### Crystals of two elements: elastic constant C12 and product of resistivity and mean free path

The elastic constant C12 and product of resistivity and mean free path in this table come from PBE calculations in Quantum ESPRESSO and cover 13 crystals of two elements.

| crystal | C12 (GPa) | resistivity × mean free path (×10⁻¹⁶ Ω m²) |
|---|---|---|
| NbC (WC type) | 164.80 | 7.12 |
| La3Sn (Cu3Au type) | 32.03 | 11.64 |
| LaHg (CsCl type) | 44.81 | 10.99 |
| YZn (CsCl type) | 46.61 | 10.85 |
| BePd (CsCl type) | 142.92 | 7.80 |
| In2Au (antifluorite) | 42.58 | 11.81 |
| MgRh (CsCl type) | 90.04 | 7.95 |
| NbV (CsCl type) | 134.97 | 3.72 |
| SrSi2 (CdI2 type) | 44.77 | 35.73 |
| ZnCu (CsCl type) | 114.87 | 7.24 |
| NbP (WC type) | 110.15 | 42.98 |
| In2Cd (antifluorite) | 28.74 | 11.02 |
| Ga2Pt (antifluorite) | 98.95 | 8.27 |

I see a general tendency for a larger product of resistivity and mean free path to go with a lower elastic constant C12. One case against the trend: for NbP the product of resistivity and mean free path is 42.98 ×10⁻¹⁶ Ω m² and the elastic constant C12 is 110.15 GPa, for LaHg the product of resistivity and mean free path is 10.99 ×10⁻¹⁶ Ω m² and the elastic constant C12 is 44.81 GPa. The larger product of resistivity and mean free path here comes with the higher elastic constant C12. Averaged over the 3 crystals that contain niobium, the elastic constant C12 is 136.64 GPa, against 68.63 GPa for the rest.